## Computed ionisation energy, band gap and electron affinity of selected films with (11-20) faces

I calculated the ionisation energy, band gap and electron affinity for 9 films with (11-20) faces with PBE+D3, using GPAW, and list the results below. All structures used here had first been relaxed with PBEsol.

| crystal | crystal structure | film | ionisation energy (eV) | band gap (eV) | electron affinity (eV) |
|---|---|---|---|---|---|
| SiC(11-20) | wurtzite | 7.7 Å, H-capped | 5.173 | 3.049 | 2.124 |
| CdZnS2(11-20) | P3m1 | 7.9 Å | 6.194 | 2.183 | 4.010 |
| GaInP2(11-20) | P3m1 | 8.0 Å | 5.437 | 1.705 | 3.732 |
| GaBSb2(11-20) | P3m1 | 4.0 Å | 4.817 | 0.896 | 3.921 |
| MgGeN2(11-20) | P3m1 | 8.0 Å | 4.885 | 0.871 | 4.014 |
| Cd2AsCl(11-20) | P3m1 | 8.8 Å | 5.111 | 0.726 | 4.385 |
| GaIn2P3(11-20) | P3m1 | 6.1 Å | 5.219 | 0.601 | 4.618 |
| SnGeSiC(11-20) | P3m1 | 7.4 Å | 4.496 | 0.306 | 4.190 |
| BiSb3(11-20) | R3m | 6.6 Å | 4.338 | 0.243 | 4.095 |

Crystals with a larger band gap mostly have a smaller electron affinity. Cd2AsCl(11-20) and BiSb3(11-20) go against this: Cd2AsCl(11-20) has the larger band gap of the two (0.726 eV against 0.243 eV), yet its electron affinity is larger (4.385 eV against 4.095 eV).